## Table of minimum direct gaps for crystals that contain phosphorus

For 7 crystals that contain phosphorus I ran LDA calculations in ABINIT 10.8.3. The table shows the resulting minimum direct gaps. Before these calculations, the geometries had already been relaxed with r2SCAN+D3(BJ). The mean atomic mass column comes straight from the chemical formula, not from the calculations.

```json
[
  {"crystal": "AlB7P8", "structure": "Pmm2", "mean atomic mass (u)": 21.90, "minimum direct gap (eV)": 0.568},
  {"crystal": "PI3", "structure": "P6_3", "mean atomic mass (u)": 102.92, "minimum direct gap (eV)": 1.891},
  {"crystal": "InPS4", "structure": "I222", "mean atomic mass (u)": 45.67, "minimum direct gap (eV)": 1.965},
  {"crystal": "AlPS4", "structure": "I222", "mean atomic mass (u)": 31.03, "minimum direct gap (eV)": 2.475},
  {"crystal": "PBr3", "structure": "P6_3", "mean atomic mass (u)": 67.67, "minimum direct gap (eV)": 2.925},
  {"crystal": "PCl3", "structure": "P6_3", "mean atomic mass (u)": 34.33, "minimum direct gap (eV)": 3.839},
  {"crystal": "BaP2H4O4", "structure": "Ccce", "mean atomic mass (u)": 24.30, "minimum direct gap (eV)": 4.838}
]
```

BaP2H4O4 has the largest minimum direct gap in the table at 4.838 eV, and AlB7P8 has the smallest minimum direct gap at 0.568 eV. I can't see any clear relation between the minimum direct gap and the mean atomic mass in this table. If you follow one element down its group, PCl3 3.839 eV, PBr3 2.925 eV, PI3 1.891 eV, the minimum direct gap goes down at each step.